Calculations with PET-MAD-S 1.6 in UPET gave the mean nearest-neighbour distance, lattice parameter c and longitudinal speed of sound shown here for 10 crystals of space group Aem2.

| crystal | mean nearest-neighbour distance (Å) | c (Å) | longitudinal speed of sound (km/s) |
|---|---|---|---|
| Cu2HgGeTe4 | 2.594 | 12.128 | 3.274 |
| Hf3TaSiC | 2.516 | 8.715 | 4.782 |
| ZnCu2GeS4 | 2.263 | 10.528 | 5.193 |
| Hf3TaSiGe | 2.695 | 9.209 | 4.572 |
| MgZnCdHgTe4 | 2.715 | 12.819 | 3.266 |
| ZnBeGeSnP4 | 2.301 | 10.921 | 5.810 |
| Al2CuAgTe4 | 2.604 | 12.356 | 3.680 |
| Al3In3Sb2AsP3 | 2.501 | 11.681 | 4.763 |
| MgIn2SnAs4 | 2.614 | 12.177 | 4.090 |
| ZnCu2GeSe4 | 2.404 | 11.106 | 4.219 |

The longitudinal speed of sound is highest for ZnBeGeSnP4 (5.810 km/s) and lowest for MgZnCdHgTe4 (3.266 km/s). The table shows a tendency for the longitudinal speed of sound to be lower in crystals whose lattice parameter c is larger. Against the trend, ZnBeGeSnP4, although its lattice parameter c (10.921 Å) is larger than that of Hf3TaSiC (8.715 Å), has a longitudinal speed of sound of 5.810 km/s, which is higher than the 4.782 km/s of Hf3TaSiC. Mean longitudinal speed of sound: 3.407 km/s for the 3 crystals that contain tellurium, 4.776 km/s for the rest.